### Computed maximum gap near the Fermi level, defect formation energy, maximum shift of a host atom and outward shift of the neighbours across point defects in crystals that contain lead

For 7 point defects in crystals that contain lead, the table gives the maximum gap near the Fermi level, defect formation energy, maximum shift of a host atom and outward shift of the neighbours. These are calculated values, obtained with LDA in VASP.

| crystal | crystal structure | defect | max. gap near the Fermi level (eV) | defect formation energy (eV) | max. shift of a host atom (Å) | mean outward shift of neighbours (Å) |
|---|---|---|---|---|---|---|
| VAlPb2O6 | Amm2 | V vacancy, cell of 39 atoms | 0.541 | 11.13 | 0.78 | 0.3 |
| ZrTiPb2O6 | P4mm | O vacancy (next to 1 Ti), cell of 29 atoms | 1.774 | 5.54 | 0.18 | 0.2 |
| PbTiO3 | P4mm | O vacancy (next to 2 Ti), cell of 29 atoms | 0.970 | 5.37 | 0.13 | 0.1 |
| HfTiPb2O6 | Pmm2 | O vacancy (site 4 of 5), cell of 29 atoms | 1.380 | 5.17 | 0.27 | 0.2 |
| ZrPbBi2O6 | R3 | Bi vacancy (site 1 of 2), cell of 29 atoms | 1.118 | 3.52 | 0.60 | 0.4 |
| CsPb2Br5 | I4/mcm | Br vacancy (4-fold site), cell of 31 atoms | 2.441 | 3.48 | 0.07 | 0.0 |
| Pb4Te3Se | R-3m | Se-on-Te antisite (site 2 of 2), cell of 32 atoms | 0.269 | −0.24 | 0.10 | −0.1 |

By and large, the outward shift of the neighbours and the maximum shift of a host atom rise together here: where the outward shift of the neighbours is larger, the maximum shift of a host atom is usually larger too. The trend does not hold for the Bi vacancy in ZrPbBi2O6 compared with the V vacancy in VAlPb2O6. Although the Bi vacancy in ZrPbBi2O6 has the larger outward shift of the neighbours, 0.4 Å against 0.3 Å, its maximum shift of a host atom of 0.60 Å is smaller than the 0.78 Å of the V vacancy in VAlPb2O6. All defects here carry no charge. Their energies refer to atoms exchanged with the pure elements.